## A table of computed Poisson's ratio, minimum optical phonon frequency, lattice parameter b and formation energy for crystals of space group P2/m

Computed values of the Poisson's ratio, minimum optical phonon frequency, lattice parameter b and formation energy are given for 9 crystals of space group P2/m. We used SevenNet-l3i5+D3(BJ) within SevenNet.

```json
[
  {"crystal": "AlGaCu2O4", "Poisson's ratio": 0.33, "min. optical phonon at Γ (cm⁻¹)": 20.9, "b (Å)": 2.906, "formation energy (eV/atom)": -1.722},
  {"crystal": "ScAlCu2O4", "Poisson's ratio": 0.35, "min. optical phonon at Γ (cm⁻¹)": 51.9, "b (Å)": 3.019, "formation energy (eV/atom)": -2.194},
  {"crystal": "AlInCu2O4", "Poisson's ratio": 0.35, "min. optical phonon at Γ (cm⁻¹)": 21.2, "b (Å)": 3.057, "formation energy (eV/atom)": -1.561},
  {"crystal": "HfCd4SiO8", "Poisson's ratio": 0.36, "min. optical phonon at Γ (cm⁻¹)": -163.2, "b (Å)": 3.090, "formation energy (eV/atom)": -1.905},
  {"crystal": "TiPtS4", "Poisson's ratio": 0.30, "min. optical phonon at Γ (cm⁻¹)": -75.7, "b (Å)": 3.469, "formation energy (eV/atom)": -0.915},
  {"crystal": "HfPtS4", "Poisson's ratio": 0.29, "min. optical phonon at Γ (cm⁻¹)": 27.3, "b (Å)": 3.571, "formation energy (eV/atom)": -1.032},
  {"crystal": "Hf3PtS8", "Poisson's ratio": 0.29, "min. optical phonon at Γ (cm⁻¹)": 32.8, "b (Å)": 3.590, "formation energy (eV/atom)": -1.351},
  {"crystal": "PtSnS4", "Poisson's ratio": 0.26, "min. optical phonon at Γ (cm⁻¹)": 81.1, "b (Å)": 3.617, "formation energy (eV/atom)": -0.487},
  {"crystal": "BiSbTe3", "Poisson's ratio": 0.31, "min. optical phonon at Γ (cm⁻¹)": 37.6, "b (Å)": 4.324, "formation energy (eV/atom)": -0.195}
]
```

The formation energy spans from -2.194 eV/atom for ScAlCu2O4 to -0.195 eV/atom for BiSbTe3. A higher formation energy usually goes with a larger lattice parameter b in this set. TiPtS4 and Hf3PtS8 form an exception. TiPtS4 leads in formation energy, with -0.915 eV/atom against -1.351 eV/atom. Its lattice parameter b is smaller nonetheless, with 3.469 Å against 3.590 Å. We separate the 4 crystals that contain oxygen from the rest. Their mean formation energy is -1.845 eV/atom, against -0.796 eV/atom for the others. A negative phonon frequency in this table corresponds to an imaginary mode. This result implies that the crystal is not stable in the given structure.